PBE calculations with VASP were performed for 9 crystals with the half-Heusler structure, and the resulting transverse speed of sound, Young's modulus, Poisson's ratio and density are given in the table. Slightly larger volumes than measured are usually obtained with PBE, and the densities are therefore slightly too low.

| crystal | transverse speed of sound (km/s) | Young's modulus (GPa) | Poisson's ratio | density (g/cm³) |
|---|---|---|---|---|
| CuPtSb | 0.7 | 16.4 | 0.48 | 10.86 |
| LiMgBi | 1.6 | 39.1 | 0.31 | 5.66 |
| GaInPt | 1.4 | 59.8 | 0.40 | 10.24 |
| LaOF | 2.8 | 124.8 | 0.32 | 6.03 |
| ScNiSb | 3.2 | 163.0 | 0.24 | 6.53 |
| IrMoSi | 2.5 | 180.6 | 0.36 | 10.46 |
| TaNiSi | 2.7 | 189.9 | 0.33 | 9.77 |
| NbFeSb | 3.1 | 208.0 | 0.29 | 8.51 |
| CoMoSi | 3.4 | 217.1 | 0.32 | 7.12 |

Crystals with a higher Poisson's ratio tend to show a higher density as well. An exception is provided by LaOF and NbFeSb: LaOF has the higher Poisson's ratio (0.32 against 0.29), yet its density is lower (6.03 g/cm³ against 8.51 g/cm³).

LiMgBi and ScNiSb do not follow the tendency either. With 0.31 against 0.24, the Poisson's ratio of LiMgBi is higher, but its density is lower (5.66 g/cm³ against 6.53 g/cm³). The highest density is found for CuPtSb (10.86 g/cm³), the lowest for LiMgBi (5.66 g/cm³).